Crystals that contain platinum: elastic constant C11, Debye temperature, density and shear modulus

The table below gives elastic constant C11, Debye temperature, density and shear modulus for 13 crystals that contain platinum, all calculated with MACE-MPA-0 using MACE.

| crystal | structure | C11 (GPa) | elastic Debye temperature (K) | density (g/cm³) | shear modulus (GPa) |
|---|---|---|---|---|---|
| CoNiPtSi6 | I4mm | 216 | 338 | 6.249 | 36.85 |
| TiAl3Pt2 | P-3m1 | 169 | 269 | 9.202 | 36.94 |
| Co3Pt2Si10 | C2/m | 233 | 369 | 6.574 | 46.61 |
| MnFe2Pt | P-6m2 | 245 | 296 | 11.808 | 50.47 |
| AlCu2Pt | I-4m2 | 210 | 309 | 10.890 | 51.99 |
| Fe5CoNiPt | P4/mmm | 211 | 354 | 9.926 | 59.38 |
| HfPtSi | half-Heusler | 257 | 290 | 11.826 | 62.92 |
| Y2Fe2Ni6CuPt | P-6m2 | 230 | 377 | 8.556 | 65.25 |
| LiPt8 | I4/mmm | 328 | 259 | 19.082 | 70.00 |
| NiCuPt | P3m1 | 326 | 329 | 13.396 | 72.43 |
| Fe2Ni3Pt2 | I4/mmm | 348 | 364 | 12.537 | 82.15 |
| Mn2Ni9Pt | P4/mmm | 281 | 455 | 9.852 | 95.30 |
| PtRu5 | P-3m1 | 603 | 503 | 13.560 | 184.91 |

- I see a general tendency for a higher shear modulus to go with a higher elastic constant C11.
- Fe5CoNiPt does not fit the trend. Compared with Co3Pt2Si10, its shear modulus is higher (59.38 GPa against 46.61 GPa), while its elastic constant C11 is lower (211 GPa against 233 GPa).
- The highest elastic constant C11 in the table belongs to PtRu5 (603 GPa), the lowest to TiAl3Pt2 (169 GPa).